# Crystals of space group R-3m that contain phosphorus: calculated minimum optical phonon frequency and lattice parameter c

The table lists the minimum optical phonon frequency and lattice parameter c of 8 crystals of space group R-3m that contain phosphorus, as calculated at the LDA level with Quantum ESPRESSO.

```
crystal  min. optical phonon at Γ (cm⁻¹)    c (Å)
Al2AsP                             139.6  17.9960
Al2PN                              230.0  16.5222
Ba2PCl                              78.0  21.8540
Ca2PCl                             112.3  19.4903
Al2SbP                             112.5  19.6614
K4CdP2                              51.9  26.3719
Sr3P2O8                             55.6  19.4811
Ca2PBr                              88.0  20.3567
```

Where the lattice parameter c is larger, the minimum optical phonon frequency is mostly lower. Not every pair fits. For Al2SbP the lattice parameter c is 19.6614 Å and the minimum optical phonon frequency is 112.5 cm⁻¹. For Sr3P2O8 they are 19.4811 Å and 55.6 cm⁻¹. The minimum optical phonon frequency of Al2SbP is higher, although its lattice parameter c is larger. Among the crystals listed, the minimum optical phonon frequency is highest for Al2PN, at 230.0 cm⁻¹, and lowest for K4CdP2, at 51.9 cm⁻¹.